The table below lists the surface energy and mean nearest-neighbour distance of 10 films with (010) faces, all calculated with PBEsol in Quantum ESPRESSO 7.5.

| crystal | crystal structure | film | surface energy (J/m²) | mean nearest-neighbour distance (Å) |
|---|---|---|---|---|
| V2C(010) | Pbcn | 8.5 Å | 3.72 | 1.9577 |
| Ti3CN2(010) | C2/c | 13.5 Å | 3.53 | 2.0599 |
| HfO2(010) | P2_12_12 | 10.3 Å | 2.95 | 2.0069 |
| HfTiSi4(010) | Amm2 | 3.6 Å | 2.24 | 2.4386 |
| ZnSiN2(010) | Pna2_1 | 12.5 Å | 2.18 | 1.7862 |
| ScTaPt2(010) | Amm2 | 8.7 Å | 1.88 | 2.6526 |
| AlGaInN3(010) | Cm | 6.5 Å | 1.82 | 1.8906 |
| Al3SbAs2(010) | Imm2 | 6.2 Å | 0.81 | 2.4887 |
| ZrTiO4(010) | P2/c | 10.2 Å | 0.68 | 1.9053 |
| BaSr(010) | Cmmm | 10.1 Å | 0.39 | 4.0748 |

No clear tendency linked the surface energy to the mean nearest-neighbour distance among these crystals. The largest mean nearest-neighbour distance in the table was found for BaSr(010), at 4.0748 Å. The smallest mean nearest-neighbour distance was that of ZnSiN2(010), at 1.7862 Å.